## Calculated net spin moments per atom of crystals that contain nickel

VASP was used with PBE+U to calculate the net spin moments per atom of the 10 crystals that contain nickel tabulated below. The mean atomic mass is not a calculated result. It follows directly from the chemical formula.

```
crystal              net moment per atom (μB)  mean atomic mass (u)
Sc3NiO6 (Cmc2_1)                         0.30                 28.96
Gd2Ni3SiGe (P2_1/c)                      2.09                 84.47
CdNi2GeO5 (P4/nmm)                       0.00                 42.49
Li2Ni2SeO6 (C2/m)                        0.00                 27.84
LiHfNiO4 (Cmcm)                          0.14                 44.02
Gd4Ni2Sn5 (C2/m)                         2.62                121.81
Ca2AlNiO5 (Ima2)                         0.11                 27.31
Li8NiO5F (P6_3)                          0.00                 14.21
LuNi2O4 (C2/m)                           0.44                 50.91
K2NiCuF6 (P4mm)                          0.00                 31.44
```

Averaged over the 7 entries that contain oxygen, the net spin moment per atom is 0.14 μB, compared with 1.57 μB for the rest. As a rule, though not without exception, a larger net spin moment per atom is accompanied by a higher mean atomic mass in this set. Ca2AlNiO5 and CdNi2GeO5 go against this tendency. The net spin moment per atom of Ca2AlNiO5 is larger (0.11 μB compared with 0.00 μB), but its mean atomic mass, at 27.31 u, is lower than the 42.49 u of CdNi2GeO5.